**Crystals that contain boron: density and mean nearest-neighbour distance**

For 15 crystals that contain boron we compute the density and mean nearest-neighbour distance with GFN1-xTB, using tblite 0.8.0, and collect the results in the table below. We derive the mean atomic mass from the formula alone, not from the calculations.

```
crystal            density (g/cm³)  mean nearest-neighbour distance (Å)  mean atomic mass (u)
AlB3P2N2 (P-6m2)               2.4                                1.818                 18.67
AlB7P8 (Fmm2)                  2.2                                1.909                 21.90
B4As2PN (Pmm2)                 3.4                                1.740                 29.76
GaB3As4 (P-43m)                5.3                                2.148                 50.23
B7AsN6 (I-4m2)                 3.9                                1.627                 16.76
B7Sb2N5 (I-4m2)                4.9                                1.688                 27.80
Al3BP4 (P-43m)                 2.4                                2.237                 26.96
Al3Ga2BAs6 (P31m)              4.6                                2.283                 56.73
Al2InBP4 (Pmm2)                3.2                                2.240                 37.94
ScB7N8 (Cm)                    2.7                                1.471                 14.54
Al2InBP4 (Pm)                  3.1                                2.259                 37.94
BN (P-6m2)                     2.2                                1.446                 12.41
AlB4As5 (Fmm2)                 4.6                                2.114                 44.48
B4PN3 (P3m1)                   3.3                                1.616                 14.53
B4SbAsP2 (R3m)                 4.7                                2.013                 37.73
```

Al3Ga2BAs6 shows the largest mean nearest-neighbour distance in the table (2.283 Å), while BN shows the smallest (1.446 Å). A larger mean nearest-neighbour distance tends to go with a higher mean atomic mass in this table. Compare Al3BP4 with B4SbAsP2. The mean nearest-neighbour distance of Al3BP4 is larger (2.237 Å against 2.013 Å), while its mean atomic mass is lower (26.96 u against 37.73 u). For Al3Ga2BAs6 the mean nearest-neighbour distance is 2.283 Å, for Al2InBP4 (Pm) it is 2.259 Å, almost the same. The mean atomic mass, in contrast, differs clearly: 56.73 u and 37.94 u.